## Results for crystals of space group C2/m: Poisson's ratio, effective electron mass and shear modulus

Calculations with PBEsol in the unnamed code gave the Poisson's ratio, effective electron mass and shear modulus shown below for 15 crystals of space group C2/m.

```
crystal     Poisson's ratio  electron mass (mₑ)  shear modulus (GPa)
Sc5InN6               0.216               0.255               145.95
Sc4GaN5               0.231               0.287               139.65
Mg5Zn2O7              0.237               0.307               106.37
YIn4N5                0.265               0.094                96.67
RbK5F6                0.272               0.524                17.29
Ti3GeO8               0.283               0.771               115.87
Rb5KF6                0.283               0.476                14.93
In2IBr                0.298               0.179                 9.84
Li3InCo2O6            0.305               1.748                57.09
Ti3Pb2O8              0.313               1.279                40.55
CaMgCdO3              0.359               0.323                33.42
ScIn2Cu3O6            0.374               0.630                37.73
Mg2ZnC3N6             0.383               0.957                27.54
In2Ag3BiO6            0.390               0.979                27.18
Nb2Mn2O7              0.428               1.469                15.92
```

Nb2Mn2O7 has the highest Poisson's ratio in the table, 0.428, and Sc5InN6 the lowest, 0.216. As a rule, the effective electron mass is larger for the crystals whose Poisson's ratio is higher. CaMgCdO3 departs from the tendency relative to Ti3GeO8: a higher Poisson's ratio (0.359 against 0.283) with a smaller effective electron mass (0.323 mₑ against 0.771 mₑ). Mean Poisson's ratio: 0.336 for the 8 crystals that contain oxygen, 0.278 for the rest.